Computed density and volume per atom, elemental crystals

For 10 elemental crystals, the table shows density and volume per atom. These are results of PBE0 calculations run in VASP 6.6.1.

```
crystal      density (g/cm³)  volume per atom (Å³)
Mg (hcp)                 1.8                 22.55
Cs (fcc)                 1.8                123.10
Sr (fcc)                 2.5                 57.45
Sb (P2_1/m)              6.8                 29.92
Sb (fcc)                 7.7                 26.11
Ag (fcc)                 9.9                 18.03
Hf (bcc)                13.6                 21.78
Ta (bcc)                16.4                 18.28
Au (fcc)                18.4                 17.73
Au (bcc)                18.5                 17.65
```

A larger volume per atom tends to go with a lower density, though not in every case. Sb (P2_1/m) goes against this. Its volume per atom is larger than that of Mg (29.92 Å³ against 22.55 Å³), yet its density is higher (6.8 g/cm³ against 1.8 g/cm³). Why is Sb (P2_1/m) denser than Mg when its volume per atom is larger? Its atoms are heavier on average, at 121.8 u against 24.3 u. Density is mean atomic mass over volume per atom, and here the mass wins. At the top of the range in volume per atom stands Cs, with 123.10 Å³. At the bottom stands Au (bcc), with 17.65 Å³.